**Computed net spin moment per atom and density for crystals that contain cobalt**

The table covers 14 crystals that contain cobalt. Their net spin moment per atom and density were obtained from calculations with PBEsol in VASP.

| crystal | net moment per atom (μB) | density (g/cm³) |
|---|---|---|
| K2CoI4 (P2_1/m) | 0.43 | 3.92 |
| KCo2Se2 (I4/mmm) | 0.36 | 5.53 |
| ZrCo5NiSi6 (Cmm2) | 0.01 | 6.66 |
| Al6CoNi3Rh2 (Pmm2) | 0.04 | 6.83 |
| VAlCo2 (P4/mmm) | 0.49 | 7.07 |
| Fe2CoCu (P4/mmm) | 1.65 | 8.83 |
| Fe3Co4Ni (P-6m2) | 1.74 | 9.01 |
| Co3Ni (C2/m) | 1.36 | 9.44 |
| Mn5Co9 (P3m1) | 0.44 | 9.46 |
| Co4Rh (I4/m) | 1.49 | 10.05 |
| TiNbCo8W2 (P3m1) | 0.15 | 11.52 |
| MnFeCoPt (Pmm2) | 0.00 | 12.64 |
| Hf5Co4Ni (P4/mmm) | 0.00 | 13.12 |
| MnCoNi3Pt3 (P-4m2) | 1.10 | 14.42 |

Density and net spin moment per atom show no consistent trend with respect to each other here. The density of Co3Ni (9.44 g/cm³) is close to that of Mn5Co9 (9.46 g/cm³). Their net spin moments per atom, 1.36 μB and 0.44 μB, are not. Synthesisability is outside the scope of these calculations, and some entries are hypothetical.